Calculated elastic constant C11, lattice parameter a and longitudinal speed of sound of crystals of the CsCl type

Please find below the elastic constant C11, lattice parameter a and longitudinal speed of sound of 7 crystals of the CsCl type, which I calculated with SevenNet-l3i5 in SevenNet.

| crystal | C11 (GPa) | a (Å) | longitudinal speed of sound (km/s) |
|---|---|---|---|
| LuAu | 115.17 | 3.533 | 3.0 |
| ScRu | 225.58 | 3.214 | 5.2 |
| PtSn | 120.92 | 3.380 | 3.0 |
| ScAg | 83.94 | 3.442 | 3.9 |
| TiCu | 149.24 | 3.079 | 5.2 |
| TiRu | 352.88 | 3.084 | 6.3 |
| AlRu | 329.28 | 3.005 | 6.1 |

The highest elastic constant C11 belongs to TiRu (352.88 GPa), and the lowest elastic constant C11 to ScAg (83.94 GPa). The elastic constant C11 and the longitudinal speed of sound tend to rise together: crystals with a higher elastic constant C11 mostly show a higher longitudinal speed of sound. For PtSn and ScAg the tendency is reversed. The elastic constant C11 is 120.92 GPa for PtSn and 83.94 GPa for ScAg, while the longitudinal speed of sound is 3.0 km/s and 3.9 km/s, so that the longitudinal speed of sound of PtSn is lower despite its higher elastic constant C11. The 3 crystals that contain ruthenium have a mean elastic constant C11 of 302.58 GPa, the others one of 117.32 GPa.